The table below lists the band gap and effective hole mass of 12 crystals of four elements. All values were calculated with HSE06 in the unnamed plane-wave code.

| crystal | structure | band gap (eV) | hole mass (mₑ) |
|---|---|---|---|
| Cu2HgGeTe4 | I-42m | 0.4 | 0.11 |
| Al2GaSbAs2 | P3m1 | 0.7 | 0.21 |
| Al5Ga3As4P4 | Cm | 1.1 | 0.24 |
| Zn3SiGe2P6 | C2 | 1.1 | 0.25 |
| ZnAl2SiAs4 | I-42m | 2.0 | 0.27 |
| Zn2AlAuTe4 | I-42m | 1.6 | 0.27 |
| Cu2HgSiSe4 | I-42m | 1.0 | 0.32 |
| LiGa2AgSe4 | I-4 | 2.3 | 0.48 |
| YAlCO | P6_3mc | 2.2 | 0.60 |
| GaAg2BS4 | I-4 | 2.8 | 0.81 |
| K2GaInS4 | I-4 | 3.3 | 0.85 |
| MgGaInS4 | R3m | 1.7 | 1.15 |

Of all entries, K2GaInS4 has the largest band gap (3.3 eV) and Cu2HgGeTe4 has the smallest band gap (0.4 eV). Looking down the table, you will see that a larger band gap mostly comes with a larger effective hole mass, although not in every case. There are exceptions, MgGaInS4 among them. Its effective hole mass (1.15 mₑ) is larger than that of LiGa2AgSe4 (0.48 mₑ), while its band gap (1.7 eV) is smaller than that of LiGa2AgSe4 (2.3 eV). For the 3 entries that contain sulfur, the band gap averages 2.6 eV. For all other entries the average is 1.4 eV.